**Calculated volume per atom, density, band gap and lattice parameter b for crystals of space group C2/m**

Here are 6 crystals of space group C2/m with their volume per atom, density, band gap and lattice parameter b. The values were calculated with vdW-DF3-opt1, using Quantum ESPRESSO.

| crystal | volume per atom (Å³) | density (g/cm³) | band gap (eV) | b (Å) |
|---|---|---|---|---|
| Ga2O3 | 10.62 | 5.9 | 2.1 | 3.056 |
| Nb2O5 | 13.98 | 4.5 | 2.2 | 3.827 |
| BaC2 | 22.63 | 3.9 | 2.0 | 4.345 |
| SrC2 | 18.69 | 3.3 | 2.3 | 4.038 |
| CaC2 | 15.62 | 2.3 | 2.1 | 3.772 |
| MgC2 | 11.90 | 2.2 | 2.3 | 3.409 |

On the whole, the volume per atom goes up with the lattice parameter b: where the lattice parameter b is larger, the volume per atom is mostly larger too. An example that does not fit is Nb2O5, whose lattice parameter b of 3.827 Å is larger than the 3.772 Å of CaC2, while its volume per atom, at 13.98 Å³, is smaller than the 15.62 Å³ of CaC2.